Computed ionisation energy, minimum direct gap and electron affinity for films with (110) faces

The table below gives the ionisation energy, minimum direct gap and electron affinity for 8 films with (110) faces, all of them calculated with r2SCAN in GPAW.

\begin{tabular}{lrrrrr}
\hline
crystal & crystal structure & film & ionisation energy (eV) & minimum direct gap (eV) & electron affinity (eV) \\
\hline
H4BrN(110) & P-43m & 5.6 Å & 5.95 & 4.454 & 1.5 \\
MgTe(110) & rock salt & 8.4 Å & 5.07 & 1.388 & 3.7 \\
GaAs(110) & zinc blende & 10.0 Å & 5.21 & 1.467 & 4.1 \\
Ge(110) & Ia-3 & 9.8 Å, H-capped & 4.40 & 0.220 & 4.2 \\
PbSe(110) & rock salt & 11.0 Å & 4.55 & 0.329 & 4.3 \\
AlAs(110) & zinc blende & 18.1 Å & 5.61 & 1.860 & 4.3 \\
Ge3C2(110) & Imm2 & 8.1 Å & 4.80 & 0.420 & 4.6 \\
SnSeS(110) & Imma & 5.3 Å & 5.94 & 1.364 & 4.7 \\
\hline
\end{tabular}

Crystals with a higher ionisation energy tend to have a larger minimum direct gap as well, although the trend is not strict. This does not hold for SnSeS(110) and GaAs(110). Although SnSeS(110) has the higher ionisation energy (5.94 eV against 5.21 eV), its minimum direct gap (1.364 eV) is smaller than that of GaAs(110) (1.467 eV). Although the ionisation energy is almost equal for H4BrN(110) (5.95 eV) and SnSeS(110) (5.94 eV), the minimum direct gap is 4.454 eV for the former and 1.364 eV for the latter. In this set, the minimum direct gap is largest for H4BrN(110) and smallest for Ge(110), at 4.454 eV and 0.220 eV respectively.